**The mean nearest-neighbour distance, formation energy and density of crystals that contain indium**

For 16 crystals that contain indium, we calculated the mean nearest-neighbour distance, formation energy and density with PBEsol, using Quantum ESPRESSO, and gathered the results in the table. The mean atomic mass is not a calculated result. It follows directly from each crystal's formula.

\begin{tabular}{lrrrrr}
\hline
crystal & structure & mean nearest-neighbour distance (Å) & formation energy (eV/atom) & density (g/cm³) & mean atomic mass (u) \\
\hline
InNiAuPd & P3m1 & 2.6438 & 0.1017 & 12.5 & 119 \\
Ga2InAu3C3 & P-62m & 2.0685 & 0.6160 & 10.3 & 98 \\
InNi2Sn & Heusler & 2.6955 & -0.1008 & 9.7 & 88 \\
In4CoCu7 & P-3m1 & 2.5995 & 0.0763 & 9.4 & 80 \\
In5Ag9 & P3m1 & 2.9085 & 0.0728 & 9.3 & 110 \\
In2Cu & I4/mcm & 2.7452 & -0.0242 & 8.5 & 98 \\
InAs & rock salt & 2.8266 & -0.0672 & 7.0 & 95 \\
GaInBiSb & R3m & 2.7546 & 0.0141 & 6.4 & 129 \\
GaInSbN & R3m & 2.1810 & 0.1002 & 6.2 & 80 \\
AlIn4BN6 & P3m1 & 1.9460 & -0.1596 & 6.2 & 48 \\
AlIn2Cu3O6 & C2/m & 1.8933 & -1.4476 & 6.1 & 45 \\
In3SbAsP & P3m1 & 2.6202 & -0.1226 & 5.4 & 95 \\
KGa2In & Heusler & 3.1156 & 0.0613 & 5.2 & 73 \\
InBPN & R3m & 1.8087 & -0.2357 & 5.2 & 43 \\
GaIn3As2P2 & Pmm2 & 2.4915 & -0.2174 & 5.1 & 78 \\
Al2Ga5InP8 & I-4 & 2.3687 & -0.4159 & 3.8 & 48 \\
\hline
\end{tabular}

No crystal in the table exceeds the density of InNiAuPd, at 12.5 g/cm³, and none falls below that of Al2Ga5InP8, at 3.8 g/cm³. The density generally follows the formation energy. Crystals with a higher formation energy mostly show a higher density, even if not all of them do.

Compare GaInSbN with InNi2Sn. GaInSbN has a higher formation energy, 0.1002 eV/atom against -0.1008 eV/atom, and still its density, at 6.2 g/cm³, is lower than that of InNi2Sn, at 9.7 g/cm³. The comparison of KGa2In with AlIn4BN6 also goes against the trend. The formation energy of KGa2In is higher (0.0613 eV/atom versus -0.1596 eV/atom), while its density (5.2 g/cm³) is lower than that of AlIn4BN6 (6.2 g/cm³). These calculations say nothing about whether each crystal can be made in practice. Some of them exist only on paper.